## Results for crystals of space group R-3m: volumes per atom

Using LAMMPS, the volumes per atom of 14 crystals of space group R-3m were calculated with EAM. The results are tabulated below. The mean atomic mass is derived from the chemical formula rather than from the calculations.

```
crystal,mean atomic mass (u),volume per atom (Å³)
TaCo3,89,12.3
Cu3Pt,96,12.3
Al3Ag,47,16.6
MgZr,58,21.8
Al7Cu,32,16.1
Ni3Cu,60,11.1
FeCu4,62,11.8
AlCu7,59,12.2
Al3Ni,35,14.2
MgTi,36,19.6
TiTa3,148,17.9
FeCo3,58,11.2
Zr2TiAl,64,20.5
MgAl,26,19.2
```

In these data, the volume per atom gives no clear indication of the mean atomic mass. The 3 crystals that contain magnesium have a mean volume per atom of 20.2 Å³, against 14.2 Å³ for the remaining crystals. The volume per atom is largest for MgZr and smallest for Ni3Cu, with values of 21.8 Å³ and 11.1 Å³ respectively.